**Point defects in crystals that contain tantalum: calculated density of states near the Fermi level and distance to the site's neighbours**

The following table gives density of states near the Fermi level and distance to the site's neighbours for 14 point defects in crystals that contain tantalum. The values were obtained with rev-vdW-DF2, as implemented in CP2K 2026.2.

| crystal | crystal structure | defect | DOS within 0.4 eV of the Fermi level (states/eV per atom) | mean distance to neighbours (Å) |
|---|---|---|---|---|
| TaW3Se8 | Pmm2 | 12.5% Bi | 0.251 | 3.0350 |
| TaMoSe4 | P-6m2 | Bi-doped, cell of 24 atoms | 0.264 | 2.8260 |
| TaMoSe3S | P3m1 | 16.7% As, +1% biaxial strain in the (0001) plane | 0.496 | 2.7598 |
| TaSnSe4 | P-3m1 | Nb-doped, cell of 24 atoms | 0.360 | 2.6751 |
| ZrHfTa2Se8 | P2/m | 12.5% As | 0.349 | 2.6323 |
| TaSnSe2S2 | P3m1 | 25% Cl | 0.375 | 2.6272 |
| TaMo3Se2S6 | Pm | 16.7% As | 0.368 | 2.6107 |
| ZrTaSe4 | C2/c | 25% Al | 0.374 | 2.5887 |
| Ta3NbS8 | C2/m | 6.25% P | 0.455 | 2.4679 |
| TaSe2 | R3m | 25% P | 0.429 | 2.4636 |
| TaVN2 | P-6 | 11.1% Sb | 0.259 | 2.3426 |
| Hf2Ta3C5 | R-3m | 20% O | 0.347 | 2.3287 |
| HfTaC2 | R-3m | 14.3% W | 0.277 | 2.2216 |
| TaMoS4 | P-6m2 | N-doped, cell of 24 atoms | 0.334 | 2.0155 |

Of the crystals listed, TaMoSe3S with 16.7% As has the highest density of states near the Fermi level (0.496 states/eV per atom) and TaW3Se8 with 12.5% Bi the lowest (0.251 states/eV per atom). A plot of the distance to the site's neighbours against the density of states near the Fermi level would show no clear trend for this set. The 5 crystals that contain sulfur have a mean density of states near the Fermi level of 0.406 states/eV per atom. For the others, the mean is 0.323 states/eV per atom.